**Net spin moments per atom computed for crystals that contain chlorine**

This file covers 9 crystals that contain chlorine. Their net spin moments per atom are results of calculations with PBE in FLEUR, not measured values. The geometries used here were obtained from an earlier relaxation with rev-vdW-DF2. The column of mean atomic mass is computed from composition, not from the calculations.

```
crystal  structure  net moment per atom (μB)  mean atomic mass (u)
Cr2PCl         R3m                     2.000                    43
CrFeCl4         Cm                     1.313                    42
FeCl2    CdI2 type                     1.333                    42
NiCl2         R-3m                     0.667                    43
MoSnCl4       P2/m                     0.349                    59
Mn2PCl        P4mm                     0.000                    44
TiCl3          R-3                     0.250                    39
FeCl2         R-3m                     1.333                    42
FeCl2        P-3m1                     1.333                    42
```

Values of the net spin moment per atom lie between 0.000 μB, for Mn2PCl, and 2.000 μB, for Cr2PCl. These data do not suggest a clear dependence of the net spin moment per atom on the mean atomic mass. The mean net spin moment per atom is 1.328 μB for the 4 crystals that contain iron and 0.653 μB for the rest of the table.